# Crystals of space group Cm, quasiparticle mass enhancement and maximum lasting d-shell moment

I ran PBEsol+DMFT calculations in w2dynamics for 13 crystals of space group Cm, and the table collects their quasiparticle mass enhancement and maximum lasting d-shell moment. Before these calculations, the structures had been relaxed with r2SCAN. The calculations assume a paramagnet at 600 K. I took the mean atomic mass straight from the formula, not from the calculations.

| crystal | mass enhancement | mean atomic mass (u) | max. lasting moment of a d shell (μB) |
|---|---|---|---|
| Nb2V2N5 | 1.4 | 39.7 | 0.395 |
| Nb3VN5 | 1.5 | 44.4 | 0.589 |
| Ti5SeS3 | 1.3 | 46.1 | 0.225 |
| Zr2V2SeS7 | 1.9 | 49.0 | 0.969 |
| VSb3N5 | 1.0 | 54.0 | 0.044 |
| AlNiCu3 | 1.7 | 55.3 | 0.245 |
| Ta3VN5 | 1.7 | 73.8 | 0.666 |
| TiW2CN2 | 1.1 | 75.9 | 0.000 |
| Ta3NbO5 | 1.0 | 79.5 | 0.062 |
| AlNiAg3 | 2.5 | 81.9 | 0.517 |
| NbW2CN2 | 1.0 | 83.4 | 0.015 |
| ZrHf4Ti3O4 | 1.1 | 84.4 | 0.098 |
| Zr3Hf4TiO4 | 1.0 | 91.6 | 0.079 |

Crystals with a larger maximum lasting d-shell moment mostly have a larger quasiparticle mass enhancement as well, though not in every case. Ta3NbO5 does not fit the trend. Compared with TiW2CN2, its maximum lasting d-shell moment is larger (0.062 μB against 0.000 μB), while its quasiparticle mass enhancement is smaller (1.0 against 1.1).